The defect formation energy and maximum shift of a host atom in this table belong to 7 point defects in crystals that contain tantalum and result from calculations with LDA in the unnamed code.

| crystal | crystal structure | defect | defect formation energy (eV) | max. shift of a host atom (Å) |
|---|---|---|---|---|
| Ta3NbO10 | Pm | Nb interstitial, cell of 29 atoms | 2.24 | 0.5 |
| TaNbC2 | P-6m2 | B interstitial, cell of 49 atoms | 2.18 | 0.5 |
| BaTaNb2O6 | Amm2 | Nb interstitial, cell of 31 atoms | 1.78 | 0.4 |
| TaNbTe2S2 | P-6m2 | Nb vacancy, cell of 23 atoms | 1.93 | 0.1 |
| TaRe | Cmmm | Ta vacancy, cell of 31 atoms | 3.06 | 0.1 |
| TaC | WC type | C vacancy, cell of 35 atoms | 0.44 | 0.1 |
| TiTaAl2 | C2/m | Al vacancy (next to 4 Al, 5 Ta and 3 Ti), cell of 35 atoms | 2.95 | 0.1 |

The defect formation energy ranges from 0.44 eV for the C vacancy in TaC up to 3.06 eV for the Ta vacancy in TaRe. This set of crystals shows no clear link between defect formation energy and maximum shift of a host atom. We treat the defects as neutral and take the pure elements as the source and sink for added or removed atoms.